This table gives the formation energy, volume per atom and net spin moment per atom outside the frozen 4f shells of 6 crystals of space group Cmc2_1 that contain sulfur. The values come from PBE calculations run in VASP. The column with the mean atomic mass comes from the formula alone.

```json
[
  {"crystal": "Tb2MnS4", "formation energy (eV/atom)": -1.90, "mean atomic mass (u)": 72, "volume per atom (Å³)": 21.66, "net moment per atom, without frozen 4f (μB)": 0.00},
  {"crystal": "Tm2MnSeS3", "formation energy (eV/atom)": -1.83, "mean atomic mass (u)": 81, "volume per atom (Å³)": 21.55, "net moment per atom, without frozen 4f (μB)": 0.00},
  {"crystal": "Pr2Co2SiS8", "formation energy (eV/atom)": -1.27, "mean atomic mass (u)": 53, "volume per atom (Å³)": 20.47, "net moment per atom, without frozen 4f (μB)": 0.00},
  {"crystal": "Ba2SmMnS5", "formation energy (eV/atom)": -1.95, "mean atomic mass (u)": 71, "volume per atom (Å³)": 27.15, "net moment per atom, without frozen 4f (μB)": 0.44},
  {"crystal": "PrDy2CrS6", "formation energy (eV/atom)": -1.93, "mean atomic mass (u)": 71, "volume per atom (Å³)": 23.73, "net moment per atom, without frozen 4f (μB)": 0.30},
  {"crystal": "Nd2Cr2GeS8", "formation energy (eV/atom)": -1.32, "mean atomic mass (u)": 56, "volume per atom (Å³)": 21.26, "net moment per atom, without frozen 4f (μB)": 0.46}
]
```

Among these crystals, the volume per atom is largest for Ba2SmMnS5 (27.15 Å³). It is smallest for Pr2Co2SiS8 (20.47 Å³). Without exception, the sequence by formation energy inverts the sequence by volume per atom.

Not every crystal listed here is known to be synthesizable. Some exist only as calculated structures.